Substitution energy, maximum gap near the Fermi level and distance to the site's neighbours across chlorine-doped crystals that contain sulfur

For 10 chlorine-doped crystals that contain sulfur I calculated the substitution energy, maximum gap near the Fermi level and distance to the site's neighbours with PBE+D3(BJ), using the unnamed plane-wave code. The results are in the table below.

| crystal | crystal structure | defect | substitution energy (eV) | max. gap near the Fermi level (eV) | mean distance to neighbours (Å) |
|---|---|---|---|---|---|
| HfS2 | CdI2 type | Cl-doped, cell of 27 atoms | −0.132 | 0.98 | 2.67 |
| WS2 | R3m | Cl-doped, cell of 48 atoms | 1.748 | 0.85 | 2.50 |
| WSeS | P3m1 | Cl-doped, cell of 36 atoms | 1.088 | 0.53 | 2.49 |
| Sn4Se3S5 | Cm | Cl-doped, cell of 24 atoms | −0.483 | 0.62 | 2.78 |
| SnS2 | CdI2 type | Cl-doped, +1.6% biaxial strain in the (0001) plane, cell of 27 atoms | −0.275 | 1.11 | 2.78 |
| ZrSeS | P3m1 | Cl-doped, cell of 27 atoms | −0.858 | 0.55 | 2.70 |
| WMoSe2S2 | P3m1 | Cl-doped, −1.5% biaxial strain in the (0001) plane, cell of 24 atoms | 1.184 | 0.55 | 2.48 |
| SnSeS | P3m1 | Cl-doped, cell of 36 atoms | −0.418 | 0.32 | 2.79 |
| WMo3Se3S5 | Pm | Cl-doped, cell of 24 atoms | 0.780 | 0.47 | 2.53 |
| ZrHfS4 | P2/m | Cl-doped, +2% biaxial strain in the (100) plane, cell of 24 atoms | −0.217 | 1.01 | 2.73 |

Of all entries, Cl-doped WS2 has the highest substitution energy, at 1.748 eV, and Cl-doped ZrSeS has the lowest, at −0.858 eV. I see a general tendency for a higher substitution energy to go with a smaller distance to the site's neighbours. One exception is Cl-doped SnS2: its substitution energy is higher than that of Cl-doped ZrSeS (−0.275 eV against −0.858 eV), yet its distance to the site's neighbours is larger (2.78 Å against 2.70 Å). Averaged over the 4 crystals that contain tungsten, the substitution energy is 1.200 eV, against −0.397 eV for the rest. Defect energies are for neutral defects, with atoms exchanged with the pure elements.